Computed mean nearest-neighbour distance, Fermi velocity and lattice parameter c across crystals with the wurtzite structure

Listed below are the mean nearest-neighbour distance, Fermi velocity and lattice parameter c of 6 crystals with the wurtzite structure. The numbers come from calculations with PBEsol as the method and GPAW 26.7.0 as the code.

```
crystal	mean nearest-neighbour distance (Å)	mean Fermi velocity (×10⁵ m/s)	c (Å)
VN	1.85	2.256	5.46
HfN	2.11	4.302	5.59
CuSe	2.34	4.736	6.55
AuS	2.36	4.652	6.79
LuS	2.55	2.036	7.62
InS	2.62	4.315	8.13
```

In the Fermi velocity column, the top value is found for CuSe and the bottom value for LuS, 4.736 ×10⁵ m/s and 2.036 ×10⁵ m/s respectively. Sorting by Fermi velocity does not put the mean nearest-neighbour distance values into any recognisable order. HfN and InS sit almost level in Fermi velocity (4.302 ×10⁵ m/s and 4.315 ×10⁵ m/s), while their mean nearest-neighbour distance values, 2.11 Å and 2.62 Å, are well apart.